This table gives formation energy and mean nearest-neighbour distance for 10 crystals of three elements. Calculations done in UPET at the PET-MAD-S 1.6 level.

```
crystal         structure  formation energy (eV/atom)  mean nearest-neighbour distance (Å)
ScAl3N4             P-43m                      -1.611                                 1.93
LiPbF3   cubic perovskite                      -2.811                                 2.10
AuPdSn2             P-3m1                      -0.306                                 2.77
Mg3WS6              Fm-3m                      -0.510                                 2.55
LaRhSi3              I4mm                      -0.879                                 2.53
ZnSnP2              P-4m2                      -0.278                                 2.42
Sc3AlN4              Cmmm                      -1.966                                 2.16
BaLu2Zr             P-6m2                       0.200                                 3.29
ZnCd2Pt              Pmm2                      -0.217                                 2.78
SrSnS3                R3m                      -0.908                                 2.74
```

Formation energy runs from -2.811 eV/atom for LiPbF3 up to 0.200 eV/atom for BaLu2Zr. Sorting by mean nearest-neighbour distance roughly sorts by formation energy too. A larger mean nearest-neighbour distance mostly goes with a higher formation energy. One case that does not fit: SrSnS3 against ZnSnP2. The mean nearest-neighbour distance of SrSnS3 is larger (2.74 Å against 2.42 Å). Its formation energy is lower (-0.908 eV/atom against -0.278 eV/atom).